Calculated electron affinity and band gap of films with (11-20) faces that contain arsenic

Calculated with r2SCAN in the unnamed plane-wave code, the electron affinity and band gap of 12 films with (11-20) faces that contain arsenic are summarized in the following table. For the geometries, we relied on an earlier relaxation with PBEsol.

<table>
<tr><th>crystal</th><th>crystal structure</th><th>film</th><th>electron affinity (eV)</th><th>band gap (eV)</th></tr>
<tr><td>In5As3N2(11-20)</td><td>R3m</td><td>7.9 Å</td><td>4.520</td><td>0.595</td></tr>
<tr><td>Ga4SbAsP2(11-20)</td><td>R3m</td><td>4.0 Å</td><td>3.621</td><td>1.859</td></tr>
<tr><td>GaInAs2(11-20)</td><td>R3m</td><td>6.2 Å</td><td>4.630</td><td>0.532</td></tr>
<tr><td>GaIn2As3(11-20)</td><td>P3m1</td><td>6.3 Å</td><td>4.553</td><td>0.602</td></tr>
<tr><td>Ga2AsN(11-20)</td><td>R3m</td><td>5.4 Å</td><td>4.505</td><td>0.629</td></tr>
<tr><td>In2SbAs(11-20)</td><td>R3m</td><td>4.5 Å</td><td>3.584</td><td>1.559</td></tr>
<tr><td>Al3Ga2SbAs4(11-20)</td><td>R3m</td><td>4.1 Å</td><td>3.659</td><td>1.926</td></tr>
<tr><td>Ga5AsP4(11-20)</td><td>R3m</td><td>5.8 Å</td><td>4.965</td><td>0.555</td></tr>
<tr><td>In2AsN(11-20)</td><td>R3m</td><td>7.7 Å</td><td>4.535</td><td>0.461</td></tr>
<tr><td>Ga4InAs5(11-20)</td><td>R3m</td><td>6.1 Å</td><td>4.711</td><td>0.488</td></tr>
<tr><td>Cd4As2S(11-20)</td><td>P3m1</td><td>6.7 Å</td><td>3.989</td><td>1.356</td></tr>
<tr><td>AsP(11-20)</td><td>–</td><td>9 Å, As at the surface</td><td>4.800</td><td>0.311</td></tr>
</table>

- At 1.926 eV, the band gap of Al3Ga2SbAs4(11-20) is the largest in the table. That of AsP(11-20), 0.311 eV, is the smallest.
- A larger band gap mostly goes together with a smaller electron affinity.
- Exceptions do occur. Ga5AsP4(11-20) has a larger band gap than In2AsN(11-20) (0.555 eV against 0.461 eV), yet its electron affinity is larger (4.965 eV against 4.535 eV).
- Of the crystals in the table, 3 contain antimony. Their mean band gap is 1.781 eV, whereas that of the others is 0.614 eV.